# Computed formation energy, mean nearest-neighbour distance and band gap for crystals that contain sodium

I computed the formation energy, mean nearest-neighbour distance and band gap of 8 crystals that contain sodium at the PBEsol level with VASP, and the table below summarizes the values. I derived the mean atomic mass from the chemical formula, not from the calculations.

| crystal | structure | formation energy (eV/atom) | mean nearest-neighbour distance (Å) | band gap (eV) | mean atomic mass (u) |
|---|---|---|---|---|---|
| K2Na2Cl2O | I4/mmm | −1.507 | 2.43 | 1.170 | 30.2 |
| NaYSn2O6 | P4/mmm | −2.100 | 2.16 | 1.573 | 44.5 |
| Na3CeF6 | Fm-3m | −2.999 | 2.39 | 0.000 | 32.3 |
| NaCdC12 | P6/mmm | 0.057 | 1.68 | 0.000 | 20.0 |
| NaYBi | I4/mmm | −0.454 | 3.20 | 0.000 | 107.0 |
| NaCr2O4 | I4_1/amd | −1.926 | 1.98 | 0.000 | 27.3 |
| NaLaAg10 | P6/mmm | −0.070 | 2.84 | 0.000 | 103.4 |
| NaTiTa2O6 | Fm-3m | −2.365 | 2.14 | 0.000 | 52.9 |

Of the crystals in the table, NaYBi has the largest mean nearest-neighbour distance (3.20 Å) and NaCdC12 the smallest (1.68 Å). Crystals with a larger mean nearest-neighbour distance tend to have a higher mean atomic mass as well, although the trend is not without exceptions. The tendency does not hold for K2Na2Cl2O and NaTiTa2O6. The mean nearest-neighbour distance of K2Na2Cl2O is larger (2.43 Å, against 2.14 Å for NaTiTa2O6). Its mean atomic mass is lower (30.2 u, against 52.9 u).